Let's look at 9 crystals that contain sulfur. We use VASP 6.6.1 with rev-vdW-DF2 to calculate their minimum optical phonon frequency and maximum zone-centre phonon frequency without LO shift, and the table sums them up.

```
crystal    structure  min. optical phonon at Γ (cm⁻¹)  max. phonon at Γ, no LO shift (cm⁻¹)
Ge2SeS          R-3m                           -100.2                                   194
SnS             Cmcm                            -72.2                                   233
MgPb2S3        P-3m1                             51.1                                   281
Ge4TeSe2S         Pm                             32.1                                   285
HgPbS2           R3m                             19.4                                   297
HfSeS          P-3m1                             22.0                                   313
TiS2       CdI2 type                            149.2                                   367
WTeS             R3m                            150.6                                   385
RuS2            Pa-3                            173.9                                   424
```

The table shows a clear tendency. Crystals whose minimum optical phonon frequency is higher mostly have a maximum zone-centre phonon frequency without LO shift that is higher too. MgPb2S3 breaks this: its minimum optical phonon frequency is 51.1 cm⁻¹ against 19.4 cm⁻¹ for HgPbS2, so it has the higher minimum optical phonon frequency, yet its maximum zone-centre phonon frequency without LO shift of 281 cm⁻¹ is lower than the 297 cm⁻¹ of HgPbS2.

Of all these crystals, Ge2SeS shows the lowest maximum zone-centre phonon frequency without LO shift at 194 cm⁻¹, while RuS2 reaches 424 cm⁻¹, the highest maximum zone-centre phonon frequency without LO shift here. Averaging the maximum zone-centre phonon frequency without LO shift over the 3 crystals that contain selenium gives 264 cm⁻¹. Over the remaining crystals it gives 331 cm⁻¹.

Here we follow the usual convention: the table gives imaginary phonon frequencies as negative values. Where one appears, the structure is not stable in this form.